This entry gives density of states near the Fermi level, minimum optical phonon frequency and volume per atom for 11 crystals that contain tellurium. The values come from r2SCAN calculations in the unnamed code.

```
crystal     structure  DOS within 0.2 eV of the Fermi level (states/eV per atom)  min. optical phonon at Γ (cm⁻¹)  volume per atom (Å³)
Hg2TeS            R3m                                                      0.063                             15.9                30.658
TlCuTe2         I-42d                                                      0.080                             37.9                31.460
Cu2SnTe3         Imm2                                                      0.092                             47.8                28.706
Cu2GeTe3         Imm2                                                      0.155                             48.7                26.814
ScInTe2          R-3m                                                      0.211                             48.9                30.839
NaSc2CuTe4     P4/mmm                                                      0.245                            -63.1                25.665
Cu3SbTe4        I-42m                                                      0.297                             53.4                27.898
NaSc2HgTe4     P4/mmm                                                      0.299                             13.2                27.534
GaCuTeSe       P4/mmm                                                      0.408                            -42.0                20.459
GaInTe2        P4/mmm                                                      0.428                             31.1                27.962
NbTe        NiAs type                                                      0.701                            122.0                21.687
```

The highest density of states near the Fermi level is that of NbTe, at 0.701 states/eV per atom. The lowest density of states near the Fermi level is that of Hg2TeS, at 0.063 states/eV per atom. The volume per atom mostly runs against the density of states near the Fermi level. A higher density of states near the Fermi level tends to mean a smaller volume per atom. GaInTe2 goes against this: its density of states near the Fermi level is higher than that of NaSc2CuTe4 (0.428 states/eV per atom against 0.245 states/eV per atom), yet its volume per atom is larger (27.962 Å³ against 25.665 Å³).

In this table, an imaginary frequency is given with a minus sign. A structure with one is not stable as it stands.